The data set covers 9 crystals of three elements. Their density of states near the Fermi level and density are computed values, from PBEsol calculations run in VASP.

| crystal | structure | DOS within 0.2 eV of the Fermi level (states/eV per atom) | density (g/cm³) |
|---|---|---|---|
| MnAl2Ni | P4/mmm | 0.578 | 5.865 |
| Co2Ni2Cu | Immm | 1.179 | 9.402 |
| Ti3NbN4 | Cmmm | 0.417 | 6.312 |
| ScVH2 | Pmmm | 0.559 | 4.045 |
| B2AsN | C2/m | 0.127 | 4.264 |
| ZnGeO2 | P4/nmm | 0.149 | 4.838 |
| TiVC | P3m1 | 1.101 | 5.304 |
| Ti4CN2 | I4/mmm | 0.591 | 5.095 |
| FeCoNi2 | I-4m2 | 1.019 | 9.119 |

In most cases, the entries with a higher density of states near the Fermi level are also those with a higher density. The trend does not hold for Ti4CN2 and Ti3NbN4. Although Ti4CN2 has the higher density of states near the Fermi level of the two (0.591 states/eV per atom versus 0.417 states/eV per atom), its density of 5.095 g/cm³ is lower than that of Ti3NbN4 (6.312 g/cm³).

Across the set, density ranges from 4.045 g/cm³ for ScVH2 to 9.402 g/cm³ for Co2Ni2Cu. Taking only the 3 crystals that contain nickel, the mean density comes to 8.129 g/cm³. The other crystals give a mean of 4.976 g/cm³.